# Table of surface energy and density of states near the Fermi level for films that contain titanium

The surface energy and density of states near the Fermi level in this table belong to 11 films that contain titanium and result from calculations with PBEsol in VASP 6.6.1.

| crystal | crystal structure | film | surface energy (J/m²) | DOS within 0.2 eV of the Fermi level (states/eV per atom) |
|---|---|---|---|---|
| ZrTiNbN3(110) | I4mm | 4.4 Å | 1.443 | 0.5 |
| TiWN2(10-10) | P-3m1 | 9.8 Å | 1.577 | 0.4 |
| Ti2Nb3CN4(010) | Immm | 6.5 Å | 1.604 | 0.4 |
| TiAl2(100) | Cmmm | 5.9 Å | 1.904 | 0.7 |
| Ti2Si3Ge(110) | C222_1 | 11.9 Å | 1.909 | 0.6 |
| TiS(11-20) | WC type | 9.7 Å | 1.996 | 0.9 |
| TiMoN(100) | I-4m2 | 4.2 Å | 2.015 | 0.8 |
| Ti2AlRu(110) | P4/mmm | 6.6 Å | 2.045 | 0.9 |
| HfTiSi4(001) | P2/c | 8.4 Å | 2.385 | 0.5 |
| TiNbCN(11-20) | P3m1 | 8.9 Å | 2.619 | 0.5 |
| Ti2NbW3C6(010) | C2/m | 13.8 Å | 3.200 | 0.4 |

Ti2NbW3C6(010) has the highest surface energy in the table, 3.200 J/m², and ZrTiNbN3(110) has the lowest, 1.443 J/m². The density of states near the Fermi level goes up and down with no clear dependence on the surface energy. The mean surface energy is 2.474 J/m² for the 3 crystals that contain carbon and 1.909 J/m² for the rest.